For 14 indium-doped crystals that contain aluminium, the distance to the site's neighbours, change in volume per atom and substitution energy were calculated with PET-OMat-S using UPET, and the results are given in the table.

```
crystal,crystal structure,defect,mean distance to neighbours (Å),change in volume (%),substitution energy (eV)
Y3Ti3Al2C2,P4mm,"In-doped, cell of 30 atoms",3.186,0.552,-0.19
Nb2AlC,P6_3/mmc,"In-doped, cell of 32 atoms",3.045,1.136,0.50
Al,I4/mmm,"In-doped, cell of 36 atoms",2.952,1.984,0.74
TiNbAl6,C2/m,"In-doped, cell of 24 atoms",2.892,1.774,0.84
Al5Mo,P6_322,"In-doped, cell of 36 atoms",2.851,1.313,1.26
TiAlCo4,F-43m,"In-doped, cell of 24 atoms",2.837,1.883,0.93
AlAgTe2,I-42d,"In-doped, cell of 40 atoms",2.837,1.071,0.30
LaAl2Ge2,P-3m1,"In-doped, cell of 30 atoms",2.711,1.688,1.08
VMn2Al,Heusler,"In-doped, cell of 32 atoms",2.597,1.857,1.94
AlFe3,Fm-3m,"In-doped, cell of 32 atoms",2.580,2.204,1.69
AlGaBAs3,P3m1,"In-doped, cell of 54 atoms",2.569,0.959,0.73
AlN,zinc blende,"In-doped, cell of 54 atoms",2.108,1.638,3.60
GaAl3N4,P3m1,"In-doped, cell of 32 atoms",2.100,2.202,1.84
Al4GaN5,R3m,"In-doped, cell of 40 atoms",2.097,1.766,1.87
```

An inverse relation between substitution energy and distance to the site's neighbours is seen: the crystals with a higher substitution energy mostly show a smaller distance to the site's neighbours. One deviation is seen for In-doped Al5Mo compared with In-doped AlGaBAs3: the substitution energy is higher for In-doped Al5Mo (1.26 eV) than for In-doped AlGaBAs3 (0.73 eV), whereas the distance to the site's neighbours of In-doped Al5Mo (2.851 Å) is larger than that of In-doped AlGaBAs3 (2.569 Å). The substitution energy is highest for In-doped AlN (3.60 eV) and lowest for In-doped Y3Ti3Al2C2 (-0.19 eV).

Only neutral defects are considered, with energies referred to the pure elements as the source and sink of atoms.